Computed band gap and density of selected crystals of space group R-3m that contain lutetium

Calculations with PBEsol in the unnamed code provided the band gap and density of the 14 crystals of space group R-3m that contain lutetium in the table.

```json
[
  {"crystal": "Lu", "band gap (eV)": 0.00, "density (g/cm³)": 10.68},
  {"crystal": "LuZrN2", "band gap (eV)": 0.00, "density (g/cm³)": 9.95},
  {"crystal": "LuTlSe2", "band gap (eV)": 0.81, "density (g/cm³)": 8.33},
  {"crystal": "Lu2C", "band gap (eV)": 0.00, "density (g/cm³)": 10.05},
  {"crystal": "La3LuZr4O14", "band gap (eV)": 3.43, "density (g/cm³)": 6.50},
  {"crystal": "LuCuO2", "band gap (eV)": 2.45, "density (g/cm³)": 7.86},
  {"crystal": "LaLu3Zr4O14", "band gap (eV)": 2.59, "density (g/cm³)": 7.29},
  {"crystal": "LuNbC2", "band gap (eV)": 0.00, "density (g/cm³)": 9.94},
  {"crystal": "CsLuS2", "band gap (eV)": 1.85, "density (g/cm³)": 5.78},
  {"crystal": "Lu2Zn17", "band gap (eV)": 0.00, "density (g/cm³)": 8.56},
  {"crystal": "Lu4Zn2CuIr", "band gap (eV)": 0.00, "density (g/cm³)": 11.76},
  {"crystal": "Lu3N2", "band gap (eV)": 0.00, "density (g/cm³)": 11.37},
  {"crystal": "KLuS2", "band gap (eV)": 2.10, "density (g/cm³)": 4.82},
  {"crystal": "LuSiO", "band gap (eV)": 0.62, "density (g/cm³)": 7.62}
]
```

The highest density in the table is found for Lu4Zn2CuIr, with 11.76 g/cm³. The lowest density is that of KLuS2, with 4.82 g/cm³. The density tends to decrease as the band gap increases: crystals whose band gap is larger mostly have a lower density. One deviation concerns La3LuZr4O14 and KLuS2: with 3.43 eV against 2.10 eV, La3LuZr4O14 has the larger band gap, yet its density, 6.50 g/cm³, is higher than the 4.82 g/cm³ of KLuS2. Likewise, the band gap of LuCuO2 (2.45 eV) is larger than that of CsLuS2 (1.85 eV), while the density of LuCuO2 (7.86 g/cm³) is higher than that of CsLuS2 (5.78 g/cm³). Synthesizability is not addressed by calculations of this type, and some of these crystals are hypothetical.